For 7 crystals of space group P6_3/mmc, the longitudinal speed of sound, birefringence and effective electron mass given below were calculated with PBEsol in Quantum ESPRESSO 7.5.

\begin{tabular}{lrrr}
\hline
crystal & longitudinal speed of sound (km/s) & birefringence, extraordinary less ordinary index & electron mass (mₑ) \\
\hline
LiO & 7.881 & 0.33 & 0.901 \\
KO & 4.590 & 0.06 & 1.013 \\
KLiTe & 3.479 & -0.01 & 0.246 \\
ScInO3 & 6.754 & -0.02 & 0.295 \\
AlInO3 & 7.426 & -0.06 & 0.269 \\
CuScO2 & 6.746 & -0.17 & 0.992 \\
AlCuO2 & 7.577 & -0.37 & 0.690 \\
\hline
\end{tabular}

Across the table, the birefringence varies without evident dependence on the longitudinal speed of sound. Among these crystals, the longitudinal speed of sound is highest for LiO (7.881 km/s) and lowest for KLiTe (3.479 km/s).